# Calculated substitution energy and distance to the site's neighbours for point defects in crystals that contain chromium

The table below lists substitution energy and distance to the site's neighbours for 6 point defects in crystals that contain chromium. All values were calculated with HSE06 in the unnamed plane-wave code.

\begin{tabular}{lrrrr}
\hline
crystal & crystal structure & defect & substitution energy (eV) & mean distance to neighbours (Å) \\
\hline
CrRh3 & Cu3Au type & Mo-doped, cell of 32 atoms & -0.48 & 2.669 \\
TaCr2 & cubic Laves & Mn-doped, cell of 24 atoms & 0.89 & 2.416 \\
Cr23C6 & Fm-3m & W-doped, cell of 29 atoms & -0.12 & 2.590 \\
Cr3Rh & Pm-3n & Cu-doped, cell of 32 atoms & 0.53 & 2.460 \\
NbCr2 & cubic Laves & Cu-doped, cell of 24 atoms & -0.19 & 2.512 \\
TiCr2 & cubic Laves & Ta-doped, cell of 24 atoms & -0.34 & 2.854 \\
\hline
\end{tabular}

Substitution energy and distance to the site's neighbours mostly move in opposite directions. Where the substitution energy is higher, the distance to the site's neighbours is usually smaller. Compare W-doped Cr23C6 with Cu-doped NbCr2. W-doped Cr23C6 has the higher substitution energy of the two, −0.12 eV against −0.19 eV. Its distance to the site's neighbours is still larger, 2.590 Å against 2.512 Å. For substitution energy, Mn-doped TaCr2 is at the top with 0.89 eV. Mo-doped CrRh3 is at the bottom with −0.48 eV.

Each defect is neutral. Its energy is for atoms exchanged with the pure elements.